Table of Poisson's ratio and density for crystals that contain hafnium

Ran 14 crystals that contain hafnium in SevenNet 0.13.0 with SevenNet-l3i5. The table lists the resulting Poisson's ratio and density. A calculation like this does not prove a crystal can be made. Some entries here are paper crystals only.

| crystal | structure | Poisson's ratio | density (g/cm³) |
|---|---|---|---|
| MgHfInC | P-6m2 | 0.3072 | 7.5 |
| HfSiN2O | Cc | 0.3482 | 5.4 |
| LiHf2BiO6 | R3 | 0.2834 | 8.4 |
| HfGe2SnO8 | I-4 | 0.3514 | 7.4 |
| HfTi4NbN6 | P3m1 | 0.3068 | 7.4 |
| Hf3Ta3C2N | P3 | 0.3357 | 13.7 |
| ZrHfSiGeO8 | I-4m2 | 0.3123 | 6.0 |
| Zr3Hf3O2 | P321 | 0.3374 | 9.7 |
| ZrHfSn2O8 | Pm | 0.3345 | 7.2 |
| HfV2MoN4 | P2/m | 0.3259 | 9.0 |
| HfNb2N3 | C2/m | 0.3508 | 10.0 |
| HfGe2SnO8 | P-1 | 0.2768 | 7.1 |
| HfMoSiC | R3m | 0.3328 | 9.1 |
| Hf7NbN8 | C2/m | 0.3233 | 13.0 |

In this table, Poisson's ratio does not track density in any visible way. The Poisson's ratio of HfGe2SnO8 (I-4) is the highest here, 0.3514. That of HfGe2SnO8 (P-1) is the lowest, 0.2768.